## Longitudinal speed of sound, bulk modulus and mean nearest-neighbour distance of crystals of space group C2/c

Using MACE-MPA-0 as implemented in MACE, the longitudinal speed of sound, bulk modulus and mean nearest-neighbour distance of 15 crystals of space group C2/c were calculated. The results are shown below.

```
crystal	longitudinal speed of sound (km/s)	bulk modulus (GPa)	mean nearest-neighbour distance (Å)
Y2C2N4O	7.0	134.0	1.6056
YScSi2O7	7.9	145.6	1.7388
Ga2GeO5	6.5	144.9	1.8406
ScGaO3	6.4	110.7	1.8816
ScNbO4	6.5	141.9	1.9548
Fe4B3	7.5	223.0	1.9615
Li3Ni2SbO6	6.0	103.6	2.0117
Ti2CrN3	8.3	232.6	2.0568
BaCuAgO2	3.4	51.1	2.0582
BaNaCuO2	3.8	46.4	2.0899
CaAg2O2	3.2	37.0	2.1346
ZrTi2N3	8.3	243.3	2.1350
ZrHfTiN3	7.0	259.9	2.1888
LaNbSe4	3.3	42.0	2.6089
Sr2ZnPd2	3.4	43.1	2.8539
```

Averaged over the 3 crystals that contain titanium, the longitudinal speed of sound is 7.9 km/s, compared with 5.4 km/s for the rest. The longitudinal speed of sound and the bulk modulus tend to rise together: a higher longitudinal speed of sound usually comes with a higher bulk modulus.

YScSi2O7 goes against this trend. Its longitudinal speed of sound is higher than that of ZrHfTiN3, 7.9 km/s against 7.0 km/s. Yet its bulk modulus is lower, 145.6 GPa against 259.9 GPa. Likewise, Y2C2N4O has a higher longitudinal speed of sound than Ga2GeO5 (7.0 km/s and 6.5 km/s), and yet the bulk modulus of Y2C2N4O, 134.0 GPa, is lower than that of Ga2GeO5, 144.9 GPa.